The table below lists the maximum shift of a host atom and defect formation energy of 8 titanium vacancies in crystals that contain titanium, all calculated with PET-OMAD-S in UPET.

```
crystal    crystal structure                                              defect  max. shift of a host atom (Å)  defect formation energy (eV)
Ti                       fcc                        Ti vacancy, cell of 26 atoms                           0.04                           1.6
TiRu               CsCl type                        Ti vacancy, cell of 31 atoms                           0.08                           3.5
TiTa3                  Fm-3m                        Ti vacancy, cell of 31 atoms                           0.08                           2.7
Ti2CO                   R-3m                        Ti vacancy, cell of 27 atoms                           0.11                           3.7
HfTi3Si4                  Pm          Ti vacancy (site 3 of 3), cell of 31 atoms                           0.12                           3.2
HfTi3C2N2               Pmmm  Ti vacancy (next to 2 C and 4 N), cell of 31 atoms                           0.13                           5.4
Ti9WGe6                 Amm2          Ti vacancy (site 1 of 4), cell of 31 atoms                           0.13                           2.7
Ti5Te4                  I4/m         Ti vacancy (12-fold site), cell of 26 atoms                           0.13                           0.6
```

Within this table, the defect formation energy and the maximum shift of a host atom show no clear relation to each other. The highest defect formation energy in the table belongs to the Ti vacancy in HfTi3C2N2 (5.4 eV), and the lowest to the Ti vacancy in Ti5Te4 (0.6 eV).

Each defect is treated as neutral, and its energy is defined relative to the pure elements, with which atoms are exchanged.